### Calculated Fermi velocity and maximum atomic spin moment of crystals of three elements

This table collects calculated Fermi velocity and maximum atomic spin moment for 10 crystals of three elements, obtained with r2SCAN as implemented in VASP 6.6.1.

\begin{tabular}{lrrr}
\hline
crystal & structure & mean Fermi velocity (×10⁵ m/s) & max. spin moment of an atom (μB) \\
\hline
CoNi2Si & Heusler & 2.20 & 1.721 \\
Co2MoGe & Heusler & 2.65 & 1.453 \\
Co2RhW & P4/mmm & 3.26 & 0.751 \\
Co2PtGe & Heusler & 3.35 & 1.636 \\
Mn2AlW & Heusler & 3.71 & 3.246 \\
FeCoNi2 & P4mm & 3.81 & 2.900 \\
Fe2NiPt & Pmmm & 4.42 & 3.077 \\
MnNi2Sb & Heusler & 4.84 & 3.898 \\
MnNi2Si & Heusler & 5.22 & 3.681 \\
LiGdHg2 & Heusler & 6.71 & 6.886 \\
\hline
\end{tabular}

Among these crystals, the largest maximum atomic spin moment belongs to LiGdHg2, at 6.886 μB, and the smallest to Co2RhW, at 0.751 μB. Crystals with a higher Fermi velocity mostly have a larger maximum atomic spin moment as well.

One case against the tendency: Co2RhW, with a higher Fermi velocity than CoNi2Si (3.26 ×10⁵ m/s against 2.20 ×10⁵ m/s), has a maximum atomic spin moment of 0.751 μB, which is smaller than the 1.721 μB of CoNi2Si. The 5 crystals that contain cobalt have a mean maximum atomic spin moment of 1.692 μB, while the others average 4.158 μB.